We report the volume per atom and maximum zone-centre phonon frequency without LO shift of 6 crystals of space group Ima2. Each value was calculated with PBE, as implemented in the unnamed plane-wave code. Since PBE usually overestimates volumes slightly, the resulting densities are slightly too low.

```
crystal   volume per atom (Å³)  max. phonon at Γ, no LO shift (cm⁻¹)
Ca2Sc2O5                13.871                                 707.9
Ca2In2O5                14.616                                 625.8
BaLi2Si4                23.259                                 486.0
K2BaSi4                 30.866                                 482.2
BaNa2Si4                26.344                                 480.2
Cs2BaSi4                36.012                                 475.9
```

Crystals with a higher maximum zone-centre phonon frequency without LO shift tend to have a smaller volume per atom. Compared with BaNa2Si4, K2BaSi4 has a higher maximum zone-centre phonon frequency without LO shift (482.2 cm⁻¹ against 480.2 cm⁻¹) but a larger volume per atom (30.866 Å³ against 26.344 Å³), contrary to the trend.